Results for crystals of three elements, effective electron mass and volume per atom

Below are 11 crystals of three elements with their effective electron mass and volume per atom. The values were calculated with PBE, using Quantum ESPRESSO.

| crystal | electron mass (mₑ) | volume per atom (Å³) |
|---|---|---|
| Li7AgO4 (P-43m) | 0.541 | 9.58 |
| Sc4InN5 (R-3m) | 0.391 | 11.78 |
| CaAs2O6 (P-31m) | 0.456 | 12.09 |
| In2Si2O7 (C2/m) | 0.354 | 12.35 |
| CaCO3 (Pnma) | 1.419 | 12.86 |
| NaBF4 (Cmcm) | 0.643 | 12.86 |
| SiGeS4 (I-4) | 1.109 | 24.36 |
| AlIn5P6 (Cm) | 0.068 | 25.34 |
| Sr4SeS3 (Pm-3m) | 0.416 | 28.63 |
| LaTeCl (Pnma) | 0.509 | 28.77 |
| Cs2BrCl (C2/m) | 0.405 | 47.18 |

Cs2BrCl has the largest volume per atom in the table (47.18 Å³). The smallest volume per atom belongs to Li7AgO4 (9.58 Å³). Sorting by effective electron mass does not sort the volume per atom in any recognizable way. Split the table by whether the crystals contain oxygen: the 4 that do average 11.72 Å³ in volume per atom, the others 25.56 Å³. Calculated with PBE, volumes are usually slightly larger than measured, so the densities are slightly lower than measured.